**Crystals that contain sulfur: shear modulus, bulk modulus and mean nearest-neighbour distance**

We calculated shear modulus, bulk modulus and mean nearest-neighbour distance for 9 crystals that contain sulfur with CHGNet 0.3.0, using the chgnet package, and put the results in the table below.

| crystal | structure | shear modulus (GPa) | bulk modulus (GPa) | mean nearest-neighbour distance (Å) |
|---|---|---|---|---|
| Rb2S | antifluorite | 4.5 | 14 | 3.3852 |
| Zn2SeS | P-4m2 | 19.6 | 38 | 2.3959 |
| Mg2SeS | P-4m2 | 6.5 | 51 | 2.5055 |
| HgS | zinc blende | 13.9 | 59 | 2.5979 |
| LiCrS2 | P-3m1 | 24.9 | 61 | 2.4739 |
| HgS | rock salt | 5.4 | 61 | 2.7911 |
| LaS | rock salt | 18.6 | 81 | 2.9384 |
| V3GeS4O | P-6m2 | 33.1 | 84 | 2.2282 |
| MgMnSO | Cm | 33.0 | 88 | 2.2693 |

Mean nearest-neighbour distance and shear modulus mostly pull in opposite directions in this table. One exception is LaS against Mg2SeS: LaS has the larger mean nearest-neighbour distance (2.9384 Å versus 2.5055 Å), but its shear modulus is higher, 18.6 GPa versus 6.5 GPa. Mg2SeS and LiCrS2 show that matching mean nearest-neighbour distance doesn't mean matching shear modulus: 2.5055 Å and 2.4739 Å for mean nearest-neighbour distance, but 6.5 GPa and 24.9 GPa for shear modulus.